### The ionisation energy and band gap of films with (110) faces

For 11 films with (110) faces we have calculated the ionisation energy and band gap with HSE06, using the unnamed plane-wave code, and the results are collected in the following table. The starting point for these calculations was a set of structures already relaxed with r2SCAN.

| crystal | crystal structure | film | ionisation energy (eV) | band gap (eV) |
|---|---|---|---|---|
| Li2VO2F(110) | C2/m | 7.9 Å | 3.8 | 1.84 |
| HfO2(110) | P4_2/mnm | 10.4 Å | 8.0 | 4.40 |
| BeSnSb2(110) | I-42d | 19.2 Å | 4.8 | 0.45 |
| BiAsSe(110) | Pnma | 7.0 Å | 5.0 | 0.73 |
| LaNiBi(110) | half-Heusler | 7.0 Å | 3.6 | 0.27 |
| BaSrSi4(110) | C222_1 | 20.0 Å | 3.4 | 0.28 |
| ZrTiO4(110) | C2/m | 11.0 Å | 8.1 | 4.87 |
| Mg2Ge(110) | antifluorite | 13.5 Å | 4.1 | 0.78 |
| TiNiGe(110) | half-Heusler | 9.9 Å | 4.3 | 0.35 |
| AlN(110) | zinc blende | 18.6 Å | 6.4 | 4.05 |
| LuVO4(110) | I4_1/amd | 10.0 Å | 8.7 | 4.24 |

The table suggests that the band gap generally follows the ionisation energy: crystals whose ionisation energy is higher mostly have a band gap that is larger too. BeSnSb2(110) is one case that doesn't fit. Its ionisation energy of 4.8 eV is higher than the 3.8 eV of Li2VO2F(110). Its band gap of 0.45 eV is smaller than the 1.84 eV of Li2VO2F(110). Among the crystals, 4 contain oxygen. Their ionisation energy averages 7.1 eV, and that of the others averages 4.5 eV. The ionisation energy is highest for LuVO4(110), where it reaches 8.7 eV, and lowest for BaSrSi4(110), where it comes to 3.4 eV.